This table covers 8 crystals of two elements. The Young's modulus, density, maximum zone-centre phonon frequency without LO shift and transverse speed of sound shown for each were calculated with MACE-MPA-0, with MACE 0.3.16 as the code.

| crystal | structure | Young's modulus (GPa) | density (g/cm³) | max. phonon at Γ, no LO shift (cm⁻¹) | transverse speed of sound (km/s) |
|---|---|---|---|---|---|
| Mg2Pd | P6_222 | 66 | 4.45 | 266 | 2.35 |
| InNi2 | C2/m | 84 | 9.08 | 214 | 1.84 |
| FePt3 | Cu3Au type | 263 | 17.80 | 184 | 2.37 |
| MnRu3 | Pmmm | 379 | 10.93 | 174 | 3.73 |
| Fe3Au | Cu3Au type | 161 | 11.19 | 218 | 2.32 |
| CoAg | P4/nmm | 106 | 9.44 | 216 | 2.05 |
| Co3Pd | Cmmm | 257 | 9.62 | 242 | 3.24 |
| Mg2Si | antifluorite | 80 | 2.00 | 238 | 4.04 |

The density is highest for FePt3 (17.80 g/cm³) and lowest for Mg2Si (2.00 g/cm³). As a rule of thumb for this table, the higher the Young's modulus, the higher the density, although the trend is not strict. The trend does not hold for MnRu3 and FePt3. The Young's modulus is 379 GPa for MnRu3 and 263 GPa for FePt3, while the density is 10.93 g/cm³ for MnRu3, which is lower than the 17.80 g/cm³ of FePt3.